**Crystals of space group Cmce: band gap and formation energy**

The table lists the band gap and formation energy of 9 crystals of space group Cmce. The values were calculated with PBEsol in GPAW. The mean atomic mass is not a calculated result. It follows from the chemical formula.

| crystal | band gap (eV) | formation energy (eV/atom) | mean atomic mass (u) |
|---|---|---|---|
| Sb2S | 0.000 | −0.0083 | 92 |
| WBi2O6 | 0.605 | −1.7378 | 78 |
| MgHfO3 | 3.221 | −3.1413 | 50 |
| SiO2 | 5.504 | −2.7544 | 20 |
| Y2WO6 | 0.597 | −3.0003 | 51 |
| Ba2PdH6 | 1.312 | −0.5278 | 43 |
| Na2Te3 | 0.360 | −0.5242 | 86 |
| YSn2 | 0.000 | −0.5533 | 109 |
| YPb2 | 0.000 | −0.3661 | 168 |

The mean atomic mass and the band gap tend to move in opposite directions. A higher mean atomic mass usually goes with a smaller band gap. WBi2O6 and Y2WO6 are an exception. WBi2O6 has the higher mean atomic mass (78 u against 51 u). Yet its band gap is larger, at 0.605 eV against 0.597 eV. Measured band gaps are usually larger than those calculated with PBEsol.